# Density of states near the Fermi level, formation energy and mean nearest-neighbour distance for a set of crystals that contain nickel

Using VASP with PBEsol, we calculated the density of states near the Fermi level, formation energy and mean nearest-neighbour distance of 17 crystals that contain nickel. The results are tabulated here.

\begin{tabular}{lrrrr}
\hline
crystal & structure & DOS within 0.2 eV of the Fermi level (states/eV per atom) & formation energy (eV/atom) & mean nearest-neighbour distance (Å) \\
\hline
La2TiNiO6 & P4/mmm & 0.18 & -2.8986 & 2.063 \\
Al3NiPt & P3m1 & 0.21 & -0.8020 & 2.470 \\
NiPtSi & Pm & 0.23 & -0.6532 & 2.311 \\
HfCoNi2Si4 & Pm & 0.46 & -0.5375 & 2.319 \\
CoNiPt2Ge4 & Pm & 0.36 & -0.4422 & 2.378 \\
Be2CoNi & Heusler & 0.37 & -0.4396 & 2.226 \\
NbNiSi & half-Heusler & 0.93 & -0.4292 & 2.436 \\
Ga4Ni & I4/mmm & 0.42 & -0.1823 & 2.416 \\
Al4NiAg3 & R3 & 0.28 & -0.1739 & 2.540 \\
AlCoNi & P3m1 & 1.07 & -0.1414 & 2.459 \\
NbNiSi2Ge2 & C2 & 0.69 & -0.1067 & 2.578 \\
MnNi3PdPt3 & P4mm & 1.32 & -0.0965 & 2.535 \\
InNiCuSn & Pmm2 & 0.34 & -0.0060 & 2.601 \\
Co2Ni & Cm & 0.94 & -0.0034 & 2.433 \\
NiCu3 & R-3m & 0.51 & 0.0003 & 2.485 \\
Fe4CoNi3 & P4mm & 1.01 & 0.0191 & 2.437 \\
Co3NiSn2 & Amm2 & 1.20 & 0.0467 & 2.552 \\
\hline
\end{tabular}

The highest density of states near the Fermi level in the table belongs to MnNi3PdPt3 (1.32 states/eV per atom), the lowest to La2TiNiO6 (0.18 states/eV per atom). In general, density of states near the Fermi level and formation energy rise together in this set. Compared with InNiCuSn, NbNiSi has a higher density of states near the Fermi level (0.93 states/eV per atom versus 0.34 states/eV per atom) and yet a lower formation energy (-0.4292 eV/atom versus -0.0060 eV/atom). An additional deviation involves HfCoNi2Si4 and Al4NiAg3. Despite a higher density of states near the Fermi level of 0.46 states/eV per atom against 0.28 states/eV per atom for Al4NiAg3, HfCoNi2Si4 has a formation energy of -0.5375 eV/atom, which is lower than the value of -0.1739 eV/atom for Al4NiAg3.